Films with (010) faces: calculated ionisation energy and surface energy

This table collects the ionisation energy and surface energy of 12 films with (010) faces. Each value was calculated in VASP with PBEsol.

| crystal | crystal structure | film | ionisation energy (eV) | surface energy (J/m²) |
|---|---|---|---|---|
| Al3AsP2(010) | Imm2 | 17.6 Å | 5.5 | 0.983 |
| AlGaBP3(010) | Imm2 | 7.2 Å | 5.0 | 0.950 |
| ZnCdO2(010) | Cm | 5.1 Å | 5.9 | 0.906 |
| GaInAs2(010) | Cm | 6.2 Å | 5.0 | 0.626 |
| Al2InSbAs2(010) | Imm2 | 4.2 Å | 4.8 | 0.546 |
| Al3GaS6(010) | Cm | 3.6 Å | 5.6 | 0.482 |
| Na2CuF4(010) | P2_1/c | 9.2 Å | 5.4 | 0.463 |
| Ge3TeSeS(010) | Cm | 9.9 Å | 4.8 | 0.369 |
| Ge3SnTe4(010) | Cm | 8.4 Å | 4.5 | 0.323 |
| Ge2TeS(010) | Cm | 11.9 Å | 4.8 | 0.316 |
| Ge4SnTe3Se2(010) | Cm | 4.1 Å | 4.6 | 0.273 |
| SnPb2TeSe2(010) | Imm2 | 12.4 Å | 4.3 | 0.175 |

The highest surface energy in the table belongs to Al3AsP2(010) (0.983 J/m²), the lowest to SnPb2TeSe2(010) (0.175 J/m²). The surface energy and the ionisation energy tend to rise together: where the surface energy is higher, the ionisation energy is mostly higher too. The comparison of AlGaBP3(010) with Al3GaS6(010) departs from the trend: the surface energy is 0.950 J/m² for AlGaBP3(010) and 0.482 J/m² for Al3GaS6(010), but the ionisation energy is 5.0 eV and 5.6 eV, so AlGaBP3(010) has the lower value. Likewise, Al3AsP2(010) has a higher surface energy than ZnCdO2(010) (0.983 J/m² versus 0.906 J/m²), while its ionisation energy is lower, at 5.5 eV against 5.9 eV. Averaged over the 5 crystals that contain tellurium, the surface energy is 0.291 J/m². For the remaining crystals the mean is 0.708 J/m².